Here are 11 crystals of space group P-42m with their lattice parameter a and longitudinal speed of sound. None of these numbers were measured. They come from SevenNet-0 calculations run in SevenNet.

```
crystal    a (Å)  longitudinal speed of sound (km/s)
ScAl2InN4   4.65                               7.743
YAl2InN4    4.75                               6.855
ZrHf2NbO8   5.09                               5.173
Si5Sn2C     5.24                               5.178
MgZn6CdS8   5.54                               5.165
CaZn6CdS8   5.62                               4.918
Ga4SbAsP2   5.68                               4.452
Al4SbAsP2   5.69                               5.969
Si5GeSn2    5.71                               5.068
Si5Sn2Pb    6.03                               4.166
In4SbAsP2   6.16                               3.611
```

The longitudinal speed of sound ranges from 3.611 km/s for In4SbAsP2 up to 7.743 km/s for ScAl2InN4. Crystals with a higher longitudinal speed of sound mostly have a smaller lattice parameter a. The rule is not strict, though. Not every crystal fits. Al4SbAsP2 has a higher longitudinal speed of sound than MgZn6CdS8, 5.969 km/s against 5.165 km/s. Yet its lattice parameter a is larger, 5.69 Å against 5.54 Å. Split the table in two. The 3 crystals that contain aluminium average 6.856 km/s in longitudinal speed of sound, the rest 4.716 km/s.